The table lists the change in volume per atom and maximum gap near the Fermi level of 10 gallium-doped crystals, calculated with PBE in GPAW 26.7.0.

| crystal | crystal structure | defect | change in volume (%) | max. gap near the Fermi level (eV) |
|---|---|---|---|---|
| Cu2ZnSnS4 | I-42m | Ga-doped, cell of 32 atoms | 1.03 | 0.20 |
| SiC | Imm2 | Ga-doped, cell of 30 atoms | 0.83 | 0.30 |
| CdTe | zinc blende | Ga-doped, cell of 32 atoms | 0.16 | 0.42 |
| Zn6Te5S | Cm | Ga-doped, cell of 36 atoms | 1.12 | 0.45 |
| Cd2HgS3 | P3m1 | Ga-doped, cell of 24 atoms | -0.75 | 0.48 |
| Si3SnC4 | P3m1 | Ga-doped, +1.5% biaxial strain in the (0001) plane, cell of 32 atoms | -0.28 | 1.30 |
| MgZnCdS3 | P3m1 | Ga-doped, cell of 36 atoms | -0.09 | 1.31 |
| GeSnSe4 | I-4 | Ga-doped, +1.5% biaxial strain in the (001) plane, cell of 30 atoms | -1.21 | 1.42 |
| HfSnS4 | I-4 | Ga-doped, cell of 30 atoms | -2.13 | 1.53 |
| Li2AlInS4 | I-4 | Ga-doped, cell of 32 atoms | -1.48 | 2.92 |

Where the change in volume per atom is larger, the maximum gap near the Fermi level is mostly smaller. The tendency fails for Ga-doped Zn6Te5S compared with Ga-doped SiC: change in volume per atom 1.12 % against 0.83 %, yet maximum gap near the Fermi level 0.45 eV against 0.30 eV, so its maximum gap near the Fermi level is larger despite its larger change in volume per atom. Ga-doped Li2AlInS4 has the largest maximum gap near the Fermi level in the table (2.92 eV), Ga-doped Cu2ZnSnS4 the smallest maximum gap near the Fermi level (0.20 eV).